# Screening of crystals that contain oxygen: Fermi velocity and net spin moment per atom

Listed below are the Fermi velocity and net spin moment per atom of 15 crystals that contain oxygen, as obtained from calculations at the LDA level with SIESTA. The column for mean atomic mass is derived from the chemical formulae rather than from the calculations.

```json
[
  {"crystal": "Fe2SeO", "structure": "R-3m", "mean Fermi velocity (×10⁵ m/s)": 2.3, "mean atomic mass (u)": 51.66, "net moment per atom (μB)": 1.52},
  {"crystal": "CoO", "structure": "rock salt", "mean Fermi velocity (×10⁵ m/s)": 1.8, "mean atomic mass (u)": 37.47, "net moment per atom (μB)": 1.08},
  {"crystal": "ZnCoO2", "structure": "R-3m", "mean Fermi velocity (×10⁵ m/s)": 1.5, "mean atomic mass (u)": 39.08, "net moment per atom (μB)": 0.75},
  {"crystal": "MgCoO2", "structure": "R-3m", "mean Fermi velocity (×10⁵ m/s)": 1.3, "mean atomic mass (u)": 28.81, "net moment per atom (μB)": 0.75},
  {"crystal": "CaFeO2", "structure": "P4/mmm", "mean Fermi velocity (×10⁵ m/s)": 3.9, "mean atomic mass (u)": 31.98, "net moment per atom (μB)": 0.66},
  {"crystal": "MgCrO2", "structure": "R-3m", "mean Fermi velocity (×10⁵ m/s)": 2.5, "mean atomic mass (u)": 27.07, "net moment per atom (μB)": 0.54},
  {"crystal": "CaCrO2", "structure": "P4/mmm", "mean Fermi velocity (×10⁵ m/s)": 2.9, "mean atomic mass (u)": 31.02, "net moment per atom (μB)": 0.44},
  {"crystal": "VPbO2", "structure": "R-3m", "mean Fermi velocity (×10⁵ m/s)": 2.2, "mean atomic mass (u)": 72.53, "net moment per atom (μB)": 0.44},
  {"crystal": "CaCoO2", "structure": "P4/mmm", "mean Fermi velocity (×10⁵ m/s)": 2.8, "mean atomic mass (u)": 32.75, "net moment per atom (μB)": 0.40},
  {"crystal": "VO2", "structure": "fluorite", "mean Fermi velocity (×10⁵ m/s)": 1.5, "mean atomic mass (u)": 27.65, "net moment per atom (μB)": 0.33},
  {"crystal": "KTiSeO", "structure": "Pmm2", "mean Fermi velocity (×10⁵ m/s)": 2.1, "mean atomic mass (u)": 45.48, "net moment per atom (μB)": 0.25},
  {"crystal": "RbTiSeO", "structure": "Pmm2", "mean Fermi velocity (×10⁵ m/s)": 2.1, "mean atomic mass (u)": 57.08, "net moment per atom (μB)": 0.25},
  {"crystal": "CoO", "structure": "P4_2/mmc", "mean Fermi velocity (×10⁵ m/s)": 1.7, "mean atomic mass (u)": 37.47, "net moment per atom (μB)": 0.24},
  {"crystal": "CsTiSeO", "structure": "Pmm2", "mean Fermi velocity (×10⁵ m/s)": 2.0, "mean atomic mass (u)": 68.94, "net moment per atom (μB)": 0.20},
  {"crystal": "TiTlSeO", "structure": "Pmm2", "mean Fermi velocity (×10⁵ m/s)": 3.0, "mean atomic mass (u)": 86.80, "net moment per atom (μB)": 0.00}
]
```

Of all entries, CaFeO2 has the highest Fermi velocity and MgCoO2 the lowest Fermi velocity, at 3.9 ×10⁵ m/s and 1.3 ×10⁵ m/s respectively. Within this set, the Fermi velocity offers no reliable guide to the mean atomic mass. Taking separately the 3 crystals that contain calcium, one finds a mean Fermi velocity of 3.2 ×10⁵ m/s for them and of 2.0 ×10⁵ m/s for the rest.